The values in the table are not measured but calculated: net spin moment per atom, band gap on the k-point mesh and volume per atom for 7 crystals that contain iron, obtained with PBE+U in VASP. Zero stands for any gap under 0.1 eV. The mean atomic mass is not a result of the calculations. It follows directly from the chemical formula.

```
crystal	structure	net moment per atom (μB)	mean atomic mass (u)	gap on the k-point mesh (eV)	volume per atom (Å³)
Rb3FeF6	Fm-3m	0.50	42.62	4.08	19.74
K4Fe2O5	P2_1/c	0.00	31.64	2.88	17.54
K2CaFeF7	Imma	0.46	27.92	4.10	16.82
CsFe2P6O18	Cm	0.33	26.61	0.00	15.76
KZrFeF7	Cmcm	0.40	31.92	4.07	15.14
FePtBO4	Pnma	0.00	46.53	1.09	13.45
Nb2Fe2Cu2O9	P-3c1	0.00	37.91	0.69	11.40
```

On the whole, a larger net spin moment per atom goes with a larger band gap on the k-point mesh in this table. Not every pair follows this. Although CsFe2P6O18 has a larger net spin moment per atom than K4Fe2O5 (0.33 μB against 0.00 μB), its band gap on the k-point mesh is smaller (0.00 eV against 2.88 eV). Splitting the table helps: the 4 crystals that contain oxygen average 0.08 μB in net spin moment per atom, while the others average 0.45 μB.

The calculations say nothing about whether each of these crystals can be made. Some of them exist only on paper so far.